Here we compare 9 sheets that contain sulfur by their mean nearest-neighbour distance and density of states near the Fermi level. All values come from calculations with rev-vdW-DF2 in CP2K 2026.2.

```json
[
  {"crystal": "ReMoSe2S2", "form": "single layer", "mean nearest-neighbour distance (Å)": 2.442, "DOS within 0.2 eV of the Fermi level (states/eV per atom)": 0.494},
  {"crystal": "PtS", "form": "single layer", "mean nearest-neighbour distance (Å)": 2.333, "DOS within 0.2 eV of the Fermi level (states/eV per atom)": 0.555},
  {"crystal": "Nb2PdS6", "form": "single layer", "mean nearest-neighbour distance (Å)": 2.416, "DOS within 0.2 eV of the Fermi level (states/eV per atom)": 0.166},
  {"crystal": "HfTeS", "form": "single layer", "mean nearest-neighbour distance (Å)": 2.663, "DOS within 0.2 eV of the Fermi level (states/eV per atom)": 0.156},
  {"crystal": "TaSeS", "form": "parallel, Se over S", "mean nearest-neighbour distance (Å)": 2.517, "DOS within 0.2 eV of the Fermi level (states/eV per atom)": 0.804},
  {"crystal": "NbSn2Se5S", "form": "single layer", "mean nearest-neighbour distance (Å)": 2.625, "DOS within 0.2 eV of the Fermi level (states/eV per atom)": 0.225},
  {"crystal": "TaS2", "form": "turned 180°, S over Ta", "mean nearest-neighbour distance (Å)": 2.476, "DOS within 0.2 eV of the Fermi level (states/eV per atom)": 0.757},
  {"crystal": "NbWSeS3", "form": "single layer", "mean nearest-neighbour distance (Å)": 2.451, "DOS within 0.2 eV of the Fermi level (states/eV per atom)": 0.551},
  {"crystal": "NbS2", "form": "3 layers", "mean nearest-neighbour distance (Å)": 2.490, "DOS within 0.2 eV of the Fermi level (states/eV per atom)": 0.884}
]
```

The data give no clear link between the mean nearest-neighbour distance and the density of states near the Fermi level.